Calculated distance to the site's neighbours and change in volume per atom of point defects in crystals that contain caesium

Here we look at 11 point defects in crystals that contain caesium. Their distance to the site's neighbours and change in volume per atom, given in the table, come from calculations with PET-OMat-S carried out in UPET.

```
crystal    crystal structure                                                              defect  mean distance to neighbours (Å)  change in volume (%)
CsI3                    Pnma                                                            12.5% Ba                           3.9238                  −3.0
Cs2Rb2PCl               R-3m                                           S-doped, cell of 24 atoms                           3.5679                  −2.3
CsTlBrCl                P4mm                                          Pb-doped, cell of 32 atoms                           2.8027                  −1.6
CsCdF3                  R-3m   Sr-doped, +3% biaxial strain in the (111) plane, cell of 40 atoms                           3.0065                  −1.3
CsRbCl2O6                R3m                                          Br-doped, cell of 30 atoms                           1.6875                  −0.7
Cs2IBr                I4/mmm  S-doped, −0.8% biaxial strain in the (001) plane, cell of 32 atoms                           3.7612                  −0.1
Cs2BrCl               P4/mmm                    12.5% S, +1.2% biaxial strain in the (001) plane                           3.9260                   0.1
Cs2PtC2                P-3m1                                          Au-doped, cell of 30 atoms                           2.0036                   0.5
CsSbO3      cubic perovskite                                          Sn-doped, cell of 40 atoms                           2.1840                   0.6
Cs4HI2F                 Cmmm                                          Cl-doped, cell of 32 atoms                           3.3199                   2.3
CsK5Cl6                 C2/m                                                            16.7% Te                           3.5252                   5.4
```

Of all the crystals in the table, CsK5Cl6 with 16.7% Te has the largest change in volume per atom, 5.4 %, and CsI3 with 12.5% Ba the smallest, −3.0 %. In this set of crystals, knowing the distance to the site's neighbours tells us little about the change in volume per atom. A similar distance to the site's neighbours does not guarantee a similar change in volume per atom. For S-doped Cs2Rb2PCl and CsK5Cl6 with 16.7% Te the distance to the site's neighbours is 3.5679 Å and 3.5252 Å, but the change in volume per atom is −2.3 % and 5.4 %.